## Films that contain nickel: maximum atomic spin moment and mean nearest-neighbour distance

Tabulated are calculated maximum atomic spin moment and mean nearest-neighbour distance (PBEsol, the unnamed code) for 15 films that contain nickel.

```
crystal          crystal structure                     film  max. spin moment of an atom (μB)  mean nearest-neighbour distance (Å)
TiNiO3(0001)                   R-3                    4.5 Å                             1.467                                 1.81
Fe2Ni3PdB3(010)                  –   8 Å, Pd at the surface                             1.685                                 2.02
BaY2NiO5(100)                 Immm                    7.5 Å                             1.495                                 2.17
VNi4Si2Ge(100)                   –    9 Å, V at the surface                             1.505                                 2.32
Fe3CoNi3(100)                 Imm2                    4.9 Å                             2.896                                 2.38
Fe2CoNi2(110)               I4/mmm                    3.5 Å                             2.834                                 2.38
AlNi3(311)              Cu3Au type                    6.4 Å                             0.356                                 2.40
FeNi3(100)                  I4/mmm                    7.0 Å                             2.973                                 2.41
Fe2Co3Ni(110)                 Pmm2                    6.0 Å                             2.739                                 2.42
Fe2Co3NiIr(100)                  –  10 Å, Ir at the surface                             2.611                                 2.43
MnFe2Ni9(0001)               P-3m1                    6.1 Å                             2.956                                 2.44
MnCoNiPt(110)                 Pmm2                    8.5 Å                             3.574                                 2.46
Ni2Pt(001)                       –  12 Å, Ni at the surface                             0.819                                 2.50
NiPd(110)                        –   9 Å, Pd at the surface                             0.889                                 2.54
CoNiAg4Sn2(100)                  –   9 Å, Co at the surface                             1.282                                 2.70
```

CoNiAg4Sn2(100) has the largest mean nearest-neighbour distance (2.70 Å), TiNiO3(0001) the smallest (1.81 Å). The mean nearest-neighbour distance appears unrelated to the maximum atomic spin moment within this set.